The following electron affinity and band gap of 6 films that contain zirconium were calculated with GPAW 26.7.0 at the PBEsol level.

```
crystal,crystal structure,film,electron affinity (eV),band gap (eV)
ZrHfSe4(100),I-4m2,10.5 Å,5.3,0.5
ZrTiO4(001),P2/c,10.2 Å,3.8,2.3
Zr2HfS6(11-20),P-3m1,7.0 Å,4.8,0.7
ZrGeTe4(110),Cmc2_1,3.8 Å,4.0,1.1
ZrSnS4(110),Imma,10.3 Å,5.1,1.1
Zr3Ti2O10(100),–,"9 Å, Ti at the surface",4.3,1.7
```

The electron affinity ranges from 3.8 eV for ZrTiO4(001) to 5.3 eV for ZrHfSe4(100). In general, the electron affinity is smaller where the band gap is larger. Compare ZrSnS4(110) with Zr2HfS6(11-20): the band gap is 1.1 eV against 0.7 eV, while the electron affinity is 5.1 eV against 4.8 eV, so the electron affinity of ZrSnS4(110) is larger despite its larger band gap.